## Computed band gap and lattice parameter a of selected crystals of space group Cmmm

For 7 crystals of space group Cmmm, band gap and lattice parameter a were computed at the PBE+U level using the unnamed plane-wave code and are summarized in the table.

```
crystal,band gap (eV),a (Å)
SrCaZr2O6,3.3,8.10
SrCaHf2O6,3.7,8.08
SrCaTi2O6,2.3,7.73
TaNbO4,0.0,7.03
NbMoO4,0.0,6.99
NbRuO4,0.0,6.70
TiGeO4,1.5,6.45
```

Crystals with a larger band gap tend to have a larger lattice parameter a. Compared with TaNbO4, TiGeO4 has a larger band gap (1.5 eV against 0.0 eV), while its lattice parameter a is smaller (6.45 Å against 7.03 Å).